**Calculated gap between filled and empty levels and substitution energy, antimony-doped crystals that contain phosphorus**

This data set holds 12 antimony-doped crystals that contain phosphorus with their gap between filled and empty levels and substitution energy, all calculated with PBEsol using VASP.

```
crystal     crystal structure                      defect  gap between filled and empty levels (eV)  substitution energy (eV)
In3AsP2                  Pmm2  Sb-doped, cell of 24 atoms                                     0.000                      0.48
Ag5PS4Cl2                Amm2  Sb-doped, cell of 36 atoms                                     0.000                      1.60
AlGaIn3P5                 R3m  Sb-doped, cell of 40 atoms                                     0.000                      1.97
Be2SiGeP4                 I-4  Sb-doped, cell of 32 atoms                                     0.471                      1.39
Ga5As3P2                  R3m  Sb-doped, cell of 40 atoms                                     0.601                      0.75
Al4Ga2As5P                 Cm  Sb-doped, cell of 36 atoms                                     0.866                      0.88
Ga4AsP3                 P-43m  Sb-doped, cell of 32 atoms                                     0.939                      0.80
Mg2Si2AsP3                 C2  Sb-doped, cell of 32 atoms                                     0.992                      1.07
Al2GaIn2P5                R3m  Sb-doped, cell of 30 atoms                                     1.168                      0.72
GaP               zinc blende  Sb-doped, cell of 32 atoms                                     1.218                      1.00
AlGaInP3                 Imm2  Sb-doped, cell of 30 atoms                                     1.301                      1.02
NaPN2                   I-42d  Sb-doped, cell of 32 atoms                                     3.401                      4.18
```

In this set, the substitution energy did not follow the gap between filled and empty levels in any clear way.

All defects were treated as neutral. Their energies refer to atoms exchanged with the pure elements.